I ran PET-MAD-S 1.6 calculations in UPET on 7 point defects in crystals that contain tellurium to get their distance to the site's neighbours and substitution energy. The table gives the results.

```
crystal     crystal structure                             defect  mean distance to neighbours (Å)  substitution energy (eV)
CuBiTeO                P4/nmm          P-doped, cell of 32 atoms                             2.35                      0.52
TiPtTeSe3                   –   P-doped, sheet, cell of 36 atoms                             2.43                      0.88
HfSiTe                      –  Se-doped, sheet, cell of 24 atoms                             2.76                     -0.88
Zn4HgTe5                  I-4         Cd-doped, cell of 40 atoms                             2.82                     -0.72
In2TeSe                     –  Br-doped, sheet, cell of 36 atoms                             2.83                     -0.36
Cs2TeI6                 Fm-3m         Sb-doped, cell of 36 atoms                             3.00                     -0.55
GaIn3GeTe5               Imm2         Bi-doped, cell of 30 atoms                             3.03                      0.74
```

The highest substitution energy here belongs to P-doped TiPtTeSe3, at 0.88 eV. At the other end is Se-doped HfSiTe, with -0.88 eV. As far as I can tell, the substitution energy and the distance to the site's neighbours vary independently in this table.

The defect energies are for neutral defects, with atoms exchanged with the pure elements.